# Calculated band gap, electron affinity and ionisation energy of films with (11-20) faces

The values in the table below are the band gap, electron affinity and ionisation energy of 10 films with (11-20) faces, calculated with vdW-DF-cx using SIESTA. The crystal structures themselves had been relaxed beforehand with PBE.

```
crystal            crystal structure                    film  band gap (eV)  electron affinity (eV)  ionisation energy (eV)
BaSrO2(11-20)                   R-3m                   9.6 Å            1.7                    0.36                     2.1
AlN(11-20)                         –  8 Å, Al at the surface            2.7                    2.99                     5.7
Zn2CdHgS4(11-20)                P3m1                   6.0 Å            2.2                    3.77                     5.9
ZnBe3Te2S2(11-20)                R3m                   5.8 Å            1.4                    4.23                     5.7
GaInN2(11-20)                    R3m                   6.8 Å            0.8                    4.47                     5.3
Ga3AsP2(11-20)                  P3m1                   7.9 Å            1.2                    3.94                     5.1
Ga2InAs3(11-20)                 P3m1                   6.3 Å            0.5                    4.52                     5.0
InCuO2(11-20)                   R-3m                  10.1 Å            0.2                    4.45                     4.7
CsRbICl(11-20)                   R3m                   7.7 Å            3.6                    1.19                     4.8
CdHgSeS(11-20)                  P3m1                   4.3 Å            2.1                    3.81                     5.9
```

- The band gap ranges from 0.2 eV for InCuO2(11-20) up to 3.6 eV for CsRbICl(11-20).
- The band gap and the electron affinity broadly run against each other here, so that a larger band gap usually comes with a smaller electron affinity.
- An example that does not follow the pattern is AlN(11-20), whose band gap of 2.7 eV exceeds the 1.7 eV of BaSrO2(11-20), while the electron affinity of AlN(11-20) (2.99 eV) is larger than that of BaSrO2(11-20) (0.36 eV).